Calculated formation energy and minimum direct gap for crystals that contain phosphorus

For 12 crystals that contain phosphorus I calculated the formation energy and minimum direct gap with r2SCAN+D3(BJ), using GPAW 26.7.0, and collected the results in the table below. The mean atomic mass isn't a calculated result. It follows directly from the chemical formula.

```
crystal	mean atomic mass (u)	formation energy (eV/atom)	minimum direct gap (eV)
Al3AsP2 (P3m1)	36.3	-0.6836	2.9
AlB3PN3 (Pmm2)	16.6	-0.6216	1.9
P8Se11S (P1)	57.4	-0.0850	2.1
TiP2O6F2 (P-3m1)	22.2	-2.7294	2.8
PBr2 (P-1)	63.6	-0.5268	2.3
Al2GaAs2P (I-4m2)	50.8	-0.5859	1.9
SiP (Cmc2_1)	29.5	-0.1697	1.5
Ga2AsP (R3m)	61.3	-0.4656	1.5
Al4As3P (I-42m)	45.5	-0.6351	1.8
GePbP2 (P3m1)	85.4	0.0686	0.7
Ga3As2P (I-4m2)	65.0	-0.4574	1.5
Al3InAs2P2 (P3m1)	50.9	-0.5555	1.5
```

The highest formation energy in the table belongs to GePbP2 (0.0686 eV/atom). The lowest belongs to TiP2O6F2 (-2.7294 eV/atom). As a rough rule, crystals with a higher formation energy here also tend to have a higher mean atomic mass, though not in every case. SiP and Al3InAs2P2 go against the trend. The formation energy is higher for SiP (-0.1697 eV/atom versus -0.5555 eV/atom), but the mean atomic mass of SiP (29.5 u) is lower than that of Al3InAs2P2 (50.9 u). AlB3PN3 and Al3AsP2 are also an exception. The formation energy of AlB3PN3 (-0.6216 eV/atom) is higher than that of Al3AsP2 (-0.6836 eV/atom), and still the mean atomic mass of AlB3PN3 (16.6 u) is lower than the 36.3 u of Al3AsP2.